### Table of calculated electronic permittivity and elastic constant C11: crystals that contain germanium

The table reports electronic permittivity and elastic constant C11 for 7 crystals that contain germanium. These values were not measured but calculated, with r2SCAN in the unnamed code. No calculation is required for the mean atomic mass, which is determined by the formula.

| crystal | structure | electronic relative permittivity | mean atomic mass (u) | C11 (GPa) |
|---|---|---|---|---|
| HfGeO4 | I4_1/a | 4.3 | 53 | 443.19 |
| ZrGeO4 | I4_1/a | 4.5 | 38 | 420.77 |
| Ge3N4 | Fd-3m | 6.3 | 39 | 404.24 |
| LuNbSiGeO8 | I-4m2 | 4.3 | 41 | 391.49 |
| ZnGeO3 | R-3 | 4.0 | 37 | 381.45 |
| Sr2HfGeO6 | Fm-3m | 4.0 | 52 | 341.28 |
| Ge3N4 | I-43d | 5.3 | 39 | 291.43 |

When the crystals are compared by electronic permittivity, no consistent pattern in the elastic constant C11 emerges. Values of the elastic constant C11 range from 291.43 GPa for Ge3N4 (I-43d) to 443.19 GPa for HfGeO4.